Below, 18 crystals with the rutile structure are compared by their lattice parameter c, maximum zone-centre phonon frequency without LO shift, mean nearest-neighbour distance and minimum optical phonon frequency, each calculated with MACE-MPA-0 as implemented in MACE 0.3.16.

```json
[
  {"crystal": "SnO2", "c (Å)": 3.23, "max. phonon at Γ, no LO shift (cm⁻¹)": 706, "mean nearest-neighbour distance (Å)": 2.0861, "min. optical phonon at Γ (cm⁻¹)": 112.48},
  {"crystal": "SiO2", "c (Å)": 2.70, "max. phonon at Γ, no LO shift (cm⁻¹)": 924, "mean nearest-neighbour distance (Å)": 1.7791, "min. optical phonon at Γ (cm⁻¹)": 232.58},
  {"crystal": "TaO2", "c (Å)": 2.90, "max. phonon at Γ, no LO shift (cm⁻¹)": 604, "mean nearest-neighbour distance (Å)": 1.9999, "min. optical phonon at Γ (cm⁻¹)": 76.35},
  {"crystal": "V2N", "c (Å)": 2.94, "max. phonon at Γ, no LO shift (cm⁻¹)": 605, "mean nearest-neighbour distance (Å)": 1.9616, "min. optical phonon at Γ (cm⁻¹)": 31.97},
  {"crystal": "GeO2", "c (Å)": 2.91, "max. phonon at Γ, no LO shift (cm⁻¹)": 775, "mean nearest-neighbour distance (Å)": 1.8992, "min. optical phonon at Γ (cm⁻¹)": 159.69},
  {"crystal": "FeF2", "c (Å)": 3.34, "max. phonon at Γ, no LO shift (cm⁻¹)": 397, "mean nearest-neighbour distance (Å)": 2.0666, "min. optical phonon at Γ (cm⁻¹)": 71.69},
  {"crystal": "HfO2", "c (Å)": 3.22, "max. phonon at Γ, no LO shift (cm⁻¹)": 749, "mean nearest-neighbour distance (Å)": 2.0969, "min. optical phonon at Γ (cm⁻¹)": 96.45},
  {"crystal": "OsO2", "c (Å)": 3.18, "max. phonon at Γ, no LO shift (cm⁻¹)": 610, "mean nearest-neighbour distance (Å)": 1.9708, "min. optical phonon at Γ (cm⁻¹)": 102.76},
  {"crystal": "PbO2", "c (Å)": 3.42, "max. phonon at Γ, no LO shift (cm⁻¹)": 600, "mean nearest-neighbour distance (Å)": 2.2029, "min. optical phonon at Γ (cm⁻¹)": 67.39},
  {"crystal": "SnSe2", "c (Å)": 4.14, "max. phonon at Γ, no LO shift (cm⁻¹)": 169, "mean nearest-neighbour distance (Å)": 2.7067, "min. optical phonon at Γ (cm⁻¹)": -52.27},
  {"crystal": "MnF2", "c (Å)": 3.35, "max. phonon at Γ, no LO shift (cm⁻¹)": 364, "mean nearest-neighbour distance (Å)": 2.1565, "min. optical phonon at Γ (cm⁻¹)": 65.86},
  {"crystal": "ZrO2", "c (Å)": 3.30, "max. phonon at Γ, no LO shift (cm⁻¹)": 721, "mean nearest-neighbour distance (Å)": 2.1301, "min. optical phonon at Γ (cm⁻¹)": 112.86},
  {"crystal": "SnS2", "c (Å)": 3.81, "max. phonon at Γ, no LO shift (cm⁻¹)": 324, "mean nearest-neighbour distance (Å)": 2.5350, "min. optical phonon at Γ (cm⁻¹)": -49.65},
  {"crystal": "AuO2", "c (Å)": 3.40, "max. phonon at Γ, no LO shift (cm⁻¹)": 545, "mean nearest-neighbour distance (Å)": 2.0537, "min. optical phonon at Γ (cm⁻¹)": -44.79},
  {"crystal": "NiF2", "c (Å)": 3.06, "max. phonon at Γ, no LO shift (cm⁻¹)": 469, "mean nearest-neighbour distance (Å)": 2.0170, "min. optical phonon at Γ (cm⁻¹)": 26.13},
  {"crystal": "VF2", "c (Å)": 3.26, "max. phonon at Γ, no LO shift (cm⁻¹)": 424, "mean nearest-neighbour distance (Å)": 2.1113, "min. optical phonon at Γ (cm⁻¹)": 67.53},
  {"crystal": "RuSe2", "c (Å)": 3.89, "max. phonon at Γ, no LO shift (cm⁻¹)": 251, "mean nearest-neighbour distance (Å)": 2.4459, "min. optical phonon at Γ (cm⁻¹)": 15.03},
  {"crystal": "TiO2", "c (Å)": 2.97, "max. phonon at Γ, no LO shift (cm⁻¹)": 761, "mean nearest-neighbour distance (Å)": 1.9600, "min. optical phonon at Γ (cm⁻¹)": -111.57}
]
```

Broadly, crystals with a larger mean nearest-neighbour distance also tend to have a larger lattice parameter c. VF2 does not fit this tendency: its mean nearest-neighbour distance is larger than that of AuO2 (2.1113 Å against 2.0537 Å), yet its lattice parameter c is smaller (3.26 Å against 3.40 Å). When a single element is replaced by the next heavier member of its group, the mean nearest-neighbour distance increases each time (SnO2 2.0861 Å, SnS2 2.5350 Å, SnSe2 2.7067 Å).

The phonon frequencies below follow the usual convention, with imaginary frequencies written as negative numbers. A structure with such a value is not stable in the form shown.